Maximum atomic spin moment and maximum gap near the Fermi level of point defects in crystals that contain oxygen

The table below lists the maximum atomic spin moment and maximum gap near the Fermi level of 11 point defects in crystals that contain oxygen, as calculated with BLYP in VASP 6.6.1. The structural parameters on which these values rest were obtained in an earlier relaxation with PBE.

```
crystal     crystal structure                                      defect  max. spin moment of an atom (μB)  max. gap near the Fermi level (eV)
SnO2                     Pbcn                  Ga-doped, cell of 24 atoms                             0.259                                 1.1
Y2Si2O7                  C2/m                 Y vacancy, cell of 32 atoms                             0.302                                 5.0
NaScO2                   R-3m                Sc vacancy, cell of 27 atoms                             0.312                                 4.2
BaZrO3       cubic perovskite                                    4.17% As                             0.332                                 1.5
TiSi2O6                    C2                   P-doped, cell of 36 atoms                             0.358                                 1.4
Ta2O5                    Cmmm                                        5% N                             0.462                                 1.3
TaNbO5                 Pmc2_1                                       10% N                             0.538                                 1.3
GeO2                   P3_121                   N-doped, cell of 27 atoms                             0.587                                 1.5
ZrHfGe2O8                 I-4  Ge vacancy (site 1 of 2), cell of 23 atoms                             0.592                                 3.2
Hf2SiGeO8                 I-4                  Ta-doped, cell of 24 atoms                             0.698                                 3.6
ZrHfSiGeO8                I-4                  Nb-doped, cell of 48 atoms                             0.841                                 2.7
```

The maximum atomic spin moment does not appear to follow the maximum gap near the Fermi level in any systematic way for the crystals listed here. With 5.0 eV, the Y vacancy in Y2Si2O7 shows the largest maximum gap near the Fermi level of the set, while Ga-doped SnO2, with 1.1 eV, shows the smallest.